## Crystals of three elements: density of states near the Fermi level and maximum atomic spin moment

Below are vdW-DF-cx results for 17 crystals of three elements. The calculations were run in SIESTA and give the density of states near the Fermi level and maximum atomic spin moment of each crystal. The crystal structures were relaxed beforehand with PBE.

```json
[
  {"crystal": "CaMnSe3", "structure": "I4/mcm", "DOS within 0.2 eV of the Fermi level (states/eV per atom)": 0.33, "max. spin moment of an atom (μB)": 3.139},
  {"crystal": "MnCoB8", "structure": "P2/m", "DOS within 0.2 eV of the Fermi level (states/eV per atom)": 0.41, "max. spin moment of an atom (μB)": 0.538},
  {"crystal": "Al5CoAg2", "structure": "P-3m1", "DOS within 0.2 eV of the Fermi level (states/eV per atom)": 0.45, "max. spin moment of an atom (μB)": 0.539},
  {"crystal": "CrFe3O6", "structure": "R3", "DOS within 0.2 eV of the Fermi level (states/eV per atom)": 0.63, "max. spin moment of an atom (μB)": 3.615},
  {"crystal": "AlCoCu2", "structure": "Cmmm", "DOS within 0.2 eV of the Fermi level (states/eV per atom)": 0.68, "max. spin moment of an atom (μB)": 1.369},
  {"crystal": "BaVS3", "structure": "P6_3/mmc", "DOS within 0.2 eV of the Fermi level (states/eV per atom)": 0.68, "max. spin moment of an atom (μB)": 0.781},
  {"crystal": "TlCo2S2", "structure": "I4/mmm", "DOS within 0.2 eV of the Fermi level (states/eV per atom)": 0.72, "max. spin moment of an atom (μB)": 0.732},
  {"crystal": "Mn3CoSi4", "structure": "R3", "DOS within 0.2 eV of the Fermi level (states/eV per atom)": 0.73, "max. spin moment of an atom (μB)": 0.488},
  {"crystal": "YFe2B2", "structure": "I4/mmm", "DOS within 0.2 eV of the Fermi level (states/eV per atom)": 0.77, "max. spin moment of an atom (μB)": 0.601},
  {"crystal": "FeCuRe2", "structure": "Pmm2", "DOS within 0.2 eV of the Fermi level (states/eV per atom)": 0.78, "max. spin moment of an atom (μB)": 1.644},
  {"crystal": "BaMnSb2", "structure": "I4/mmm", "DOS within 0.2 eV of the Fermi level (states/eV per atom)": 0.78, "max. spin moment of an atom (μB)": 3.908},
  {"crystal": "Mn3Ni3Ge2", "structure": "Amm2", "DOS within 0.2 eV of the Fermi level (states/eV per atom)": 1.00, "max. spin moment of an atom (μB)": 2.124},
  {"crystal": "Co2Cu2Ag", "structure": "R3m", "DOS within 0.2 eV of the Fermi level (states/eV per atom)": 1.00, "max. spin moment of an atom (μB)": 1.633},
  {"crystal": "CoNiPt", "structure": "P2/m", "DOS within 0.2 eV of the Fermi level (states/eV per atom)": 1.19, "max. spin moment of an atom (μB)": 1.823},
  {"crystal": "Co3NiB2", "structure": "Fmm2", "DOS within 0.2 eV of the Fermi level (states/eV per atom)": 1.22, "max. spin moment of an atom (μB)": 0.784},
  {"crystal": "Co2NiRu3", "structure": "P-3m1", "DOS within 0.2 eV of the Fermi level (states/eV per atom)": 1.40, "max. spin moment of an atom (μB)": 1.044},
  {"crystal": "CoNi3Pd2", "structure": "Amm2", "DOS within 0.2 eV of the Fermi level (states/eV per atom)": 1.40, "max. spin moment of an atom (μB)": 1.860}
]
```

The maximum atomic spin moment of BaVS3 (0.781 μB) is close to that of Co3NiB2 (0.784 μB). The density of states near the Fermi level, however, is 0.68 states/eV per atom for BaVS3 and 1.22 states/eV per atom for Co3NiB2. The data give no sign of a systematic connection between maximum atomic spin moment and density of states near the Fermi level. Of the crystals listed, 5 contain nickel. These have a mean density of states near the Fermi level of 1.24 states/eV per atom, compared with 0.66 states/eV per atom for the remainder.